**Computed density, formation energy and mean nearest-neighbour distance for crystals that contain silver**

I've put the density, formation energy and mean nearest-neighbour distance of 8 crystals that contain silver into the table below. The figures come from SevenNet-l3i5 calculations run in SevenNet. Unlike the other values, the mean atomic mass does not depend on the calculations, only on the formula.

\begin{tabular}{lrrrrr}
\hline
crystal & structure & mean atomic mass (u) & density (g/cm³) & formation energy (eV/atom) & mean nearest-neighbour distance (Å) \\
\hline
SrAgCO3F & P-6m2 & 39.2 & 4.2 & -1.8814 & 1.8191 \\
Ba2LaAg3O6 & P4/mmm & 69.4 & 6.3 & -1.5968 & 2.2732 \\
AgPd2Sn & R3m & 109.9 & 10.5 & -0.3498 & 2.7617 \\
Ni3AgSn2Sb & Cm & 91.9 & 8.6 & -0.1326 & 2.5663 \\
RbIn6Ag4 & P-6m2 & 109.6 & 7.2 & -0.0910 & 2.9964 \\
Ni3CuAg2Sn2 & Pmm2 & 86.6 & 9.5 & -0.0688 & 2.6477 \\
CoCu2Ag3Sn6 & P-3m1 & 101.8 & 8.0 & 0.0278 & 2.6722 \\
NbAg & Pmma & 100.4 & 9.4 & 0.2958 & 2.7977 \\
\hline
\end{tabular}

Broadly, the larger the mean nearest-neighbour distance, the higher the formation energy, though the rule is not strict. AgPd2Sn goes against this: its mean nearest-neighbour distance is larger than that of Ni3CuAg2Sn2 (2.7617 Å against 2.6477 Å), yet its formation energy is lower (-0.3498 eV/atom against -0.0688 eV/atom).

The formation energy ranges from -1.8814 eV/atom for SrAgCO3F up to 0.2958 eV/atom for NbAg. If you take the 4 crystals that contain tin, their mean formation energy comes to -0.1308 eV/atom, against -0.8184 eV/atom for the remainder.